For 7 films that contain oxygen, the ionisation energy, band gap and electron affinity were computed at the PW91 level in SIESTA 5.4.2 and are listed here. The structures used here had been relaxed beforehand with PBE.

```
crystal            crystal structure    film  ionisation energy (eV)  band gap (eV)  electron affinity (eV)
HfGeO4(100)                     Cmmm  13.2 Å                    7.79            0.9                   6.870
AgReO4(001)                   I4_1/a   5.8 Å                    7.45            2.5                   4.970
Li3Al2GaO6(10-10)               P31m   4.6 Å                    6.08            2.2                   3.867
ZnBeO2(11-20)                   P3m1   5.9 Å                    6.19            2.7                   3.477
Lu2Si2O7(110)                   C2/m  15.9 Å                    6.54            4.2                   2.350
HfO2(100)                   P4_2/nmc  10.8 Å                    5.81            3.9                   1.952
CsClO3(100)                   Pmn2_1   6.6 Å                    6.04            5.6                   0.458
```

The electron affinity ranged from 0.458 eV for CsClO3(100) to 6.870 eV for HfGeO4(100). On the whole, the band gap tended to be smaller where the electron affinity was larger. Comparing AgReO4(001) with Li3Al2GaO6(10-10) gave an exception. AgReO4(001) had a larger electron affinity, 4.970 eV against 3.867 eV, and still a band gap that was larger, 2.5 eV against 2.2 eV.